Table of mean nearest-neighbour distance and surface energy for films with (001) faces that contain germanium

Each row of the table is one of 14 films with (001) faces that contain germanium. The columns give mean nearest-neighbour distance and surface energy, calculated with PET-OMAD-S and the program UPET.

| crystal | crystal structure | film | mean nearest-neighbour distance (Å) | surface energy (J/m²) |
|---|---|---|---|---|
| Ru2SiGe(001) | P2_1 | 4.8 Å | 2.400 | 2.3 |
| Ti2Si3Ge(001) | P2/c | 8.6 Å | 2.502 | 1.9 |
| GeO2(001) | I4_1/amd | 11.4 Å | 1.883 | 1.8 |
| PtRuSiGe(001) | P2_1 | 9.9 Å | 2.392 | 1.8 |
| TiSiGe(001) | C2/c | 8.7 Å | 2.517 | 1.8 |
| MoGe(001) | P2_13 | 4.9 Å | 2.494 | 1.8 |
| Ta3SiGe5(001) | C2 | 13.5 Å | 2.611 | 1.7 |
| NiGe(001) | Pnma | 5.7 Å | 2.312 | 1.4 |
| V2WGe6(001) | C222 | 19.9 Å | 2.554 | 1.4 |
| PtGe(001) | Pnma | 9.3 Å | 2.492 | 1.3 |
| ZnGeO3(001) | Pnma | 7.5 Å | 1.901 | 1.2 |
| Pt2SiGe(001) | P2_1/c | 3.7 Å | 2.413 | 1.1 |
| ZrGeO4(001) | I4_1/a | 8.0 Å | 1.834 | 1.1 |
| GeTe(001) | rock salt | 8.5 Å | 2.769 | 0.3 |

Sorting by the mean nearest-neighbour distance does not put the surface energy in any clear order. The two quantities appear unrelated here. Look at the column for the mean nearest-neighbour distance. Its largest entry, 2.769 Å, is that of GeTe(001). Its smallest entry, 1.834 Å, is that of ZrGeO4(001).